Comparing crystals that contain oxygen by bulk modulus and transverse speed of sound

This page gives calculated bulk modulus and transverse speed of sound for 10 crystals that contain oxygen. The calculations were done in UPET at the PET-OMAD-S+D3(BJ) level. Unlike the other columns, the mean atomic mass needs no calculation beyond the formula.

| crystal | structure | mean atomic mass (u) | bulk modulus (GPa) | transverse speed of sound (km/s) |
|---|---|---|---|---|
| Na4VInO6 | Cm | 29.5 | 50 | 2.48 |
| Li2BiSbO6 | R3 | 44.1 | 79 | 2.21 |
| GaBiSeO6 | P312 | 50.4 | 153 | 3.12 |
| LiInW2O8 | P2 | 51.5 | 117 | 2.58 |
| Li2VBiO6 | R3 | 37.0 | 80 | 2.76 |
| GaWBiO6 | P312 | 62.1 | 141 | 2.72 |
| GaBiTeO6 | P312 | 55.8 | 142 | 2.94 |
| Li2NbBiO6 | R3 | 41.2 | 78 | 2.89 |
| GeO2 | P4_2/mnm | 34.9 | 235 | 4.43 |
| GaBiSO6 | P312 | 45.2 | 166 | 3.28 |

Of all crystals in the table, GeO2 has the highest bulk modulus (235 GPa) and Na4VInO6 the lowest bulk modulus (50 GPa). On the whole, the bulk modulus and the transverse speed of sound go up together: a higher bulk modulus tends to come with a higher transverse speed of sound. LiInW2O8 and Li2NbBiO6 do not follow this. The bulk modulus of LiInW2O8 is higher (117 GPa versus 78 GPa), but its transverse speed of sound of 2.58 km/s is lower than the 2.89 km/s of Li2NbBiO6. If we split the table, the 4 crystals that contain lithium average 88 GPa in bulk modulus, and the remaining ones 148 GPa.